## Exercise: Poisson's ratio and elastic constant C33 for a set of crystals that contain cobalt

The table below lists the Poisson's ratio and elastic constant C33 of 11 crystals that contain cobalt, all calculated with MACE-MPA-0 in MACE.

```
crystal              Poisson's ratio  C33 (GPa)
V2CoNiSi2 (P-4m2)              0.331     267.10
HfCo3C2 (P6/mmm)               0.274     469.94
AlCo4Ge3 (R3)                  0.275     281.21
La7Co3 (P6_3mc)                0.343      61.23
Fe3Co2Pt (P4/mmm)              0.356     238.81
LiCo6B4 (P-6m2)                0.299     263.02
Al4CoNi2Pt (P4/mmm)            0.337     213.74
HfCoSi2Ge2 (R3m)               0.299     244.76
CoNiRu2 (P-6m2)                0.288     447.97
FeCoPt2 (I-4m2)                0.326     325.39
NbCo2Ru (P4/mmm)               0.331     273.64
```

At one end of the range of Poisson's ratios stands Fe3Co2Pt, with 0.356. At the other end is HfCo3C2, with 0.274. Crystals with a higher Poisson's ratio tend, on the whole, to have a lower elastic constant C33. This does not hold for every pair. Although the Poisson's ratio of NbCo2Ru (0.331) is higher than that of HfCoSi2Ge2 (0.299), the elastic constant C33 of NbCo2Ru is higher: 273.64 GPa against 244.76 GPa.